We ran LDA calculations in VASP for 7 sheets that contain bismuth. The table shows the resulting ionisation energy, minimum direct gap and electron affinity. The crystal structures were relaxed beforehand with another method, r2SCAN+D3(BJ).

| crystal | form | ionisation energy (eV) | minimum direct gap (eV) | electron affinity (eV) |
|---|---|---|---|---|
| BiSbI6 | 3 layers | 6.32 | 2.0 | 4.4 |
| AgBiP2Se6 | 4 layers | 5.68 | 1.3 | 4.5 |
| Bi2Se3 | 2 layers | 5.53 | 1.0 | 4.6 |
| GeBiTe3 | 2 layers | 5.26 | 0.9 | 4.7 |
| Bi3SbTe6 | single layer | 5.46 | 1.1 | 4.7 |
| BiSbTe3 | 2 layers | 5.16 | 0.5 | 4.7 |
| Bi4Sb2Te9 | 2 layers | 5.21 | 0.5 | 4.7 |

Compare the minimum direct gap and ionisation energy columns. Mostly, where the minimum direct gap is larger, the ionisation energy is higher too. The trend is not strict. For Bi3SbTe6 the minimum direct gap is 1.1 eV, for Bi2Se3 it is 1.0 eV. So Bi3SbTe6 has the larger minimum direct gap. But the ionisation energy of Bi3SbTe6 (5.46 eV) is lower than that of Bi2Se3 (5.53 eV). Of the crystals listed, 4 contain tellurium. Their ionisation energy averages 5.27 eV, against 5.84 eV for the others. The ionisation energy is highest for BiSbI6 (6.32 eV) and lowest for BiSbTe3 (5.16 eV).